### Calculated mean nearest-neighbour distance, minimum direct gap and effective hole mass for crystals of space group Cm

This table gathers calculated mean nearest-neighbour distance, minimum direct gap and effective hole mass for 6 crystals of space group Cm. The calculations were done in GPAW with r2SCAN. The mean atomic mass in the table is not a result of the calculations. It follows directly from the formula.

```
crystal     mean nearest-neighbour distance (Å)  minimum direct gap (eV)  hole mass (mₑ)  mean atomic mass (u)
AlGaIn2As4                                 2.50                      0.7            0.12                  78.3
AlGaInP3                                   2.40                      2.1            0.29                  50.7
Zn2CdHgS4                                  2.38                      1.3            0.40                  71.5
Al2GaBAs4                                  2.28                      0.5            0.24                  54.3
Li2AsPS6                                   2.17                      2.1            1.14                  31.2
Si5SnC6                                    1.90                      2.9            0.73                  27.6
```

Crystals with a higher mean atomic mass mostly have a larger mean nearest-neighbour distance as well. The tendency does not hold everywhere. Compare Zn2CdHgS4 and AlGaInP3: the mean atomic mass is 71.5 u for Zn2CdHgS4 and 50.7 u for AlGaInP3, while the mean nearest-neighbour distance is 2.38 Å for Zn2CdHgS4 and 2.40 Å for AlGaInP3, so the mean nearest-neighbour distance of Zn2CdHgS4 is smaller. The mean nearest-neighbour distance spans from 1.90 Å for Si5SnC6 to 2.50 Å for AlGaIn2As4.